This table covers 13 crystals that contain germanium. Their mean nearest-neighbour distance and density were calculated in UPET at the PET-OMat-S level. The mean atomic mass column is taken from the formulas rather than computed.

```
crystal	structure	mean nearest-neighbour distance (Å)	mean atomic mass (u)	density (g/cm³)
TiNi6SiGe5	P-6m2	2.4304	60.87	7.72
Ti2PdPtGe4	Pm	2.5994	85.97	8.41
TaWSi2Ge2	C2	2.5823	94.37	10.37
Ge3Sn	R3m	2.5487	84.15	5.16
BaMg2Ge2	I4/mmm	2.8802	66.24	4.37
Si3Ge	Fmm2	2.3774	39.22	2.92
ScMn6Ge2Sn4	P6/mmm	2.6239	76.51	7.84
Si6GeC3	Cm	1.9140	27.72	3.19
SrMgGe	P-6m2	2.9593	61.52	3.58
SiGeP2	Cm	2.3634	40.67	3.96
ZrNi6Si3Ge3	P-6m2	2.4192	57.35	7.32
Si3GeO8	C2	1.6390	23.74	2.57
MoGe	P6/mmm	2.6753	84.29	7.64
```

Looking across the table, mean atomic mass and mean nearest-neighbour distance mostly move together, a higher mean atomic mass usually meaning a larger mean nearest-neighbour distance. Compare TaWSi2Ge2 and SrMgGe: TaWSi2Ge2 has the higher mean atomic mass, 94.37 u against 61.52 u, yet its mean nearest-neighbour distance of 2.5823 Å is smaller than the 2.9593 Å found for SrMgGe. In this set, the mean nearest-neighbour distance is largest for SrMgGe (2.9593 Å) and smallest for Si3GeO8 (1.6390 Å).